Calculated values of Fermi velocity and density of states near the Fermi level across crystals that contain gold

For 11 crystals that contain gold, we calculated the Fermi velocity and density of states near the Fermi level with WC, using FLEUR MaX-R8.1, and the results are collected in the table below. All structures had previously been relaxed with PBE, a different method from the one used for the properties.

```json
[
  {"crystal": "LiAu (CsCl type)", "mean Fermi velocity (×10⁵ m/s)": 10.95, "DOS within 0.2 eV of the Fermi level (states/eV per atom)": 0.2},
  {"crystal": "AgAu (R-3m)", "mean Fermi velocity (×10⁵ m/s)": 13.23, "DOS within 0.2 eV of the Fermi level (states/eV per atom)": 0.3},
  {"crystal": "CuAu2 (P-3m1)", "mean Fermi velocity (×10⁵ m/s)": 11.14, "DOS within 0.2 eV of the Fermi level (states/eV per atom)": 0.3},
  {"crystal": "Al2Au (antifluorite)", "mean Fermi velocity (×10⁵ m/s)": 10.94, "DOS within 0.2 eV of the Fermi level (states/eV per atom)": 0.3},
  {"crystal": "AuPdSn2 (P-3m1)", "mean Fermi velocity (×10⁵ m/s)": 8.86, "DOS within 0.2 eV of the Fermi level (states/eV per atom)": 0.4},
  {"crystal": "Zr2Au (I4/mmm)", "mean Fermi velocity (×10⁵ m/s)": 4.19, "DOS within 0.2 eV of the Fermi level (states/eV per atom)": 0.5},
  {"crystal": "AuHg2Bi (F-43m)", "mean Fermi velocity (×10⁵ m/s)": 7.67, "DOS within 0.2 eV of the Fermi level (states/eV per atom)": 0.5},
  {"crystal": "AuSbTe2 (R3m)", "mean Fermi velocity (×10⁵ m/s)": 8.11, "DOS within 0.2 eV of the Fermi level (states/eV per atom)": 0.6},
  {"crystal": "AuPt (R-3m)", "mean Fermi velocity (×10⁵ m/s)": 6.17, "DOS within 0.2 eV of the Fermi level (states/eV per atom)": 0.6},
  {"crystal": "YVCoAu (Amm2)", "mean Fermi velocity (×10⁵ m/s)": 2.31, "DOS within 0.2 eV of the Fermi level (states/eV per atom)": 0.7},
  {"crystal": "Ta2AgAu (Pmmm)", "mean Fermi velocity (×10⁵ m/s)": 4.80, "DOS within 0.2 eV of the Fermi level (states/eV per atom)": 0.8}
]
```

As a rule, though not without exceptions, a higher Fermi velocity goes along with a lower density of states near the Fermi level in this set. Compare AgAu with LiAu. The Fermi velocity is higher for AgAu (13.23 ×10⁵ m/s against 10.95 ×10⁵ m/s), but the density of states near the Fermi level of AgAu is higher (0.3 states/eV per atom against 0.2 states/eV per atom). Another case that runs against the trend involves AuSbTe2 and Zr2Au. Although the Fermi velocity of AuSbTe2 is higher (8.11 ×10⁵ m/s versus 4.19 ×10⁵ m/s), its density of states near the Fermi level (0.6 states/eV per atom) is higher than that of Zr2Au (0.5 states/eV per atom).